Change in volume per atom, density of states near the Fermi level and distance to the site's neighbours across point defects in crystals that contain nitrogen

For 12 point defects in crystals that contain nitrogen, PBEsol calculations in SIESTA yield the change in volume per atom, density of states near the Fermi level and distance to the site's neighbours shown in the table.

```json
[
  {"crystal": "W4MoN5", "crystal structure": "Amm2", "defect": "10% S", "change in volume (%)": 7.545, "DOS within 0.4 eV of the Fermi level (states/eV per atom)": 0.5, "mean distance to neighbours (Å)": 2.5112},
  {"crystal": "W2Mo3N5", "crystal structure": "P-6m2", "defect": "20% P", "change in volume (%)": 7.314, "DOS within 0.4 eV of the Fermi level (states/eV per atom)": 0.6, "mean distance to neighbours (Å)": 2.4491},
  {"crystal": "ZrNbCN", "crystal structure": "R3m", "defect": "25% S", "change in volume (%)": 6.292, "DOS within 0.4 eV of the Fermi level (states/eV per atom)": 0.2, "mean distance to neighbours (Å)": 2.4851},
  {"crystal": "AlInSbN", "crystal structure": "R3m", "defect": "14.3% Se", "change in volume (%)": 5.377, "DOS within 0.4 eV of the Fermi level (states/eV per atom)": 0.2, "mean distance to neighbours (Å)": 2.4393},
  {"crystal": "Zr4Al2CN", "crystal structure": "P-3m1", "defect": "P-doped, cell of 32 atoms", "change in volume (%)": 2.025, "DOS within 0.4 eV of the Fermi level (states/eV per atom)": 0.4, "mean distance to neighbours (Å)": 2.4281},
  {"crystal": "LuSc2N3", "crystal structure": "P-3m1", "defect": "16.7% C", "change in volume (%)": 1.829, "DOS within 0.4 eV of the Fermi level (states/eV per atom)": 0.2, "mean distance to neighbours (Å)": 2.3284},
  {"crystal": "AlBPN", "crystal structure": "Pmm2", "defect": "25% C", "change in volume (%)": 1.486, "DOS within 0.4 eV of the Fermi level (states/eV per atom)": 0.1, "mean distance to neighbours (Å)": 1.6619},
  {"crystal": "YIn3N4", "crystal structure": "Pm-3m", "defect": "12.5% C", "change in volume (%)": 1.161, "DOS within 0.4 eV of the Fermi level (states/eV per atom)": 0.4, "mean distance to neighbours (Å)": 2.3745},
  {"crystal": "WN", "crystal structure": "WC type", "defect": "12.5% B", "change in volume (%)": 0.934, "DOS within 0.4 eV of the Fermi level (states/eV per atom)": 0.4, "mean distance to neighbours (Å)": 2.1978},
  {"crystal": "AlGaAsN", "crystal structure": "P3m1", "defect": "12.5% Ge", "change in volume (%)": 0.919, "DOS within 0.4 eV of the Fermi level (states/eV per atom)": 0.1, "mean distance to neighbours (Å)": 1.9642},
  {"crystal": "Ga2PN", "crystal structure": "P3m1", "defect": "11.1% S, −4.5% biaxial strain in the (0001) plane", "change in volume (%)": 0.022, "DOS within 0.4 eV of the Fermi level (states/eV per atom)": 0.1, "mean distance to neighbours (Å)": 2.3316},
  {"crystal": "BaN2", "crystal structure": "C2/c", "defect": "12.5% Zr", "change in volume (%)": -3.274, "DOS within 0.4 eV of the Fermi level (states/eV per atom)": 0.5, "mean distance to neighbours (Å)": 2.6974}
]
```

A higher density of states near the Fermi level usually goes with a larger distance to the site's neighbours in this set. One exception is P-doped Zr4Al2CN compared with ZrNbCN with 25% S. Its density of states near the Fermi level is higher (0.4 states/eV per atom against 0.2 states/eV per atom), while its distance to the site's neighbours is smaller (2.4281 Å against 2.4851 Å). We see a further exception in WN with 12.5% B versus AlInSbN with 14.3% Se. The density of states near the Fermi level of WN with 12.5% B is higher (0.4 states/eV per atom against 0.2 states/eV per atom for AlInSbN with 14.3% Se), and still the distance to the site's neighbours of WN with 12.5% B is smaller, at 2.1978 Å against 2.4393 Å.